I ran r2SCAN calculations in the unnamed plane-wave code for 12 crystals of space group R3m, and the table collects the resulting mean nearest-neighbour distance and density. Unlike the other columns, the mean atomic mass does not depend on the calculations. It is given by the formula. Keep in mind that these results say nothing about whether each crystal can be made. Some of them exist only on paper.

```
crystal    mean nearest-neighbour distance (Å)  density (g/cm³)  mean atomic mass (u)
Sr2CdPt                                   3.01              5.5                 120.7
Ge4TeSe3                                  2.64              5.4                  81.9
Ge3Sn                                     2.51              5.4                  84.1
Ga3AlAs4                                  2.45              4.9                  67.0
SiGe                                      2.39              3.9                  50.4
CuGePS                                    2.21              4.4                  49.8
YSc2Al2N5                                 2.18              4.7                  30.3
TiNbCN                                    2.16              6.6                  41.7
ScInN2                                    2.11              5.2                  46.9
Si2SnC                                    2.09              4.3                  46.7
NbRuCN                                    2.07              8.5                  55.0
Ti7VC4                                    2.06              4.6                  36.2
```

If you compare mean atomic masses and mean nearest-neighbour distances, the crystals with the higher mean atomic masses mostly also have the larger mean nearest-neighbour distances. The trend does not hold everywhere. NbRuCN has a higher mean atomic mass than YSc2Al2N5 (55.0 u vs. 30.3 u), and still its mean nearest-neighbour distance (2.07 Å) is smaller than that of YSc2Al2N5 (2.18 Å). The mean nearest-neighbour distance is largest for Sr2CdPt, with 3.01 Å, and smallest for Ti7VC4, with 2.06 Å.